Values of defect formation energy and maximum gap near the Fermi level for 7 point defects in crystals that contain strontium. They were calculated in Quantum ESPRESSO with PBEsol.

```
crystal    crystal structure                                                                          defect  defect formation energy (eV)  max. gap near the Fermi level (eV)
Sr2LaRuO6                R-3                                             La-on-Sr antisite, cell of 30 atoms                          −1.7                               1.605
BaSrO2                  C2/m  Sr-on-Ba antisite, −3.6% biaxial strain in the (11-20) plane, cell of 36 atoms                          −0.6                               2.284
Ba2SrP2O8               R-3m                                               He interstitial, cell of 27 atoms                           1.1                               5.430
SrAl4O7                 C2/c                                               Sr interstitial, cell of 25 atoms                           2.0                               2.489
Sr3P2                  P-3m1                                               Xe interstitial, cell of 31 atoms                           2.2                               0.460
Sr2ScVO6                I4/m                                              V-on-Sr antisite, cell of 30 atoms                           3.5                               1.557
Sr2HfSnO6               I4/m                                             Hf-on-Sr antisite, cell of 30 atoms                           4.8                               2.974
```

The defect formation energy of the Hf-on-Sr antisite in Sr2HfSnO6 is 4.8 eV, the highest here. The defect formation energy of the La-on-Sr antisite in Sr2LaRuO6 is −1.7 eV, the lowest here. There is no clear link between defect formation energy and maximum gap near the Fermi level here.

Neutral defects only. Atoms added or removed come from or go to the pure elements.